Table: mean nearest-neighbour distance and band gap for single layers

For 11 single layers I calculated the mean nearest-neighbour distance and band gap with PBEsol, using GPAW, and the following table sets out the results.

<table>
<tr><th>crystal</th><th>mean nearest-neighbour distance (Å)</th><th>band gap (eV)</th></tr>
<tr><td>ZrPtTe2Se2</td><td>2.594</td><td>0.000</td></tr>
<tr><td>Sb4Te3S3</td><td>2.751</td><td>0.000</td></tr>
<tr><td>Ge2Se3S</td><td>2.484</td><td>0.000</td></tr>
<tr><td>AgC12</td><td>1.563</td><td>0.000</td></tr>
<tr><td>TaMoTe4</td><td>2.725</td><td>0.000</td></tr>
<tr><td>CdSnBi4Te8</td><td>2.993</td><td>0.223</td></tr>
<tr><td>Zr2VWS8</td><td>2.424</td><td>0.000</td></tr>
<tr><td>Bi3Sb2AsTe6Se3</td><td>2.891</td><td>0.718</td></tr>
<tr><td>Ge4Se3S5</td><td>2.431</td><td>0.000</td></tr>
<tr><td>GeSnPbS4</td><td>2.588</td><td>0.000</td></tr>
<tr><td>PtMoS4</td><td>2.391</td><td>0.000</td></tr>
</table>

At one end of the range in mean nearest-neighbour distance stands CdSnBi4Te8 with 2.993 Å, at the other AgC12 with 1.563 Å. Broadly, I see band gap and mean nearest-neighbour distance rising and falling together here, in the sense that a larger band gap tends to come with a larger mean nearest-neighbour distance. I would point to Bi3Sb2AsTe6Se3 and CdSnBi4Te8 as a case that goes against this. Although Bi3Sb2AsTe6Se3 has the larger band gap (0.718 eV, compared with 0.223 eV), its mean nearest-neighbour distance (2.891 Å) is smaller than that of CdSnBi4Te8 (2.993 Å).